Calculated formation energy and lattice parameter c of crystals of space group P2/c that contain oxygen

PBEsol calculations performed in Quantum ESPRESSO provide the formation energy and lattice parameter c of the 10 crystals of space group P2/c that contain oxygen collected here.

```
crystal  formation energy (eV/atom)  c (Å)
InCuO                        -0.463   6.56
NiWO4                        -1.694   4.89
NbSnO4                       -2.174   5.20
MgWO4                        -2.491   4.92
NbAlO4                       -2.900   4.87
ZrSiO4                       -2.967   5.33
ScNbO4                       -3.178   5.07
LaNbO4                       -3.232   5.46
YNbO4                        -3.276   5.28
LaTaO4                       -3.314   5.46
```

Among these crystals, InCuO has the largest lattice parameter c (6.56 Å) and NbAlO4 the smallest lattice parameter c (4.87 Å). Within this set, the lattice parameter c gives no useful indication of the formation energy. A similar lattice parameter c does not imply a similar formation energy: NiWO4 and NbAlO4 agree closely in lattice parameter c (4.89 Å and 4.87 Å), yet their formation energies are -1.694 eV/atom and -2.900 eV/atom.